# Volume per atom, density and formation energy of crystals of three elements

Below are volume per atom, density and formation energy for 9 crystals of three elements. They come from calculations with PBEsol, carried out in GPAW.

| crystal | volume per atom (Å³) | density (g/cm³) | formation energy (eV/atom) |
|---|---|---|---|
| BaLiAs (P6_3/mmc) | 26.64 | 4.555 | -0.9830 |
| Ti3SiSe8 (C2/m) | 20.59 | 5.399 | -0.7939 |
| AlIn4Sb5 (Imm2) | 33.12 | 5.490 | -0.0874 |
| CdGeAs2 (Aem2) | 25.15 | 5.528 | -0.0259 |
| GeSn4C3 (Amm2) | 18.72 | 6.470 | 0.7937 |
| TaNbAl4 (P2) | 16.30 | 6.483 | -0.1663 |
| CdHg2Se3 (C2) | 25.16 | 8.255 | -0.2999 |
| Zr4Co7Ge6 (Im-3m) | 13.90 | 8.528 | -0.6972 |
| Co2Ni3Ru3 (P-4m2) | 11.55 | 10.732 | 0.1318 |

- Broadly, a larger volume per atom comes with a lower density in this table, although the pattern is not strict.
- CdHg2Se3 and Ti3SiSe8 go against this tendency. CdHg2Se3 has the larger volume per atom (25.16 Å³ against 20.59 Å³), yet its density is higher (8.255 g/cm³ against 5.399 g/cm³).
- The higher density of CdHg2Se3 compared with Ti3SiSe8 is explained by atomic mass alone. Its atoms weigh 125 u on average, against 67 u for Ti3SiSe8, and this outweighs its larger volume per atom, because density is mean atomic mass over volume per atom.